Here we collect 8 crystals of three elements and their formation energy and minimum optical phonon frequency. Every value was calculated with PET-MAD-S 1.6, using UPET 0.3.1.

| crystal | formation energy (eV/atom) | min. optical phonon at Γ (cm⁻¹) |
|---|---|---|
| RbTlTe (Pnma) | −0.85 | 17.16 |
| AlWN2 (P6_3/mmc) | −0.79 | 87.74 |
| HfTaSi (Pnma) | −0.74 | 90.15 |
| TaNb2P3 (I4/mmm) | −0.63 | −148.44 |
| Ti6Al5Ga (C2/m) | −0.48 | 138.23 |
| WMoC (P2_12_12) | −0.10 | 101.83 |
| B5Sb3N2 (Imm2) | 0.52 | −417.24 |
| Tl2BC2 (I4/mmm) | 1.12 | 44.01 |

There is no clear pattern linking the minimum optical phonon frequency to the formation energy in this table.

The table lists imaginary phonon frequencies as negative values. Any of those means this form of the structure is not stable.